For 14 crystals of two elements, the net spin moments per atom were calculated with r2SCAN+rVV10 in VASP 6.6.1, and the results are collected in the following table. Relaxation of the crystal structures had been carried out with PBEsol before the present calculations were made. The column of mean atomic masses is derived from the formulae and does not depend on the calculations.

| crystal | net moment per atom (μB) | mean atomic mass (u) |
|---|---|---|
| Co5Ir3 (Cmm2) | 1.29 | 108.9 |
| Co2Ir (CdI2 type) | 0.00 | 103.4 |
| CrSb2 (Pnn2) | 0.00 | 98.5 |
| CoAg (P4/mmm) | 0.93 | 83.4 |
| TiBr2 (fluorite) | 0.67 | 69.2 |
| Co6Pd (C2/m) | 1.63 | 65.7 |
| Co3Ni (Imm2) | 1.51 | 58.9 |
| CoNi (Fd-3m) | 1.26 | 58.8 |
| FeCo3 (Cu3Au type) | 2.00 | 58.2 |
| CoO (rock salt) | 1.50 | 37.5 |
| FeN (rock salt) | 0.00 | 34.9 |
| GdB12 (Fm-3m) | 0.53 | 22.1 |
| MnBe12 (I4/mmm) | 0.14 | 12.5 |
| CrBe12 (I4/mmm) | 0.15 | 12.3 |

No clear relation between the net spin moment per atom and the mean atomic mass can be discerned in this table. Averaged over the 8 crystals that contain cobalt, the net spin moment per atom amounts to 1.26 μB. For the rest of the table the corresponding mean is 0.25 μB.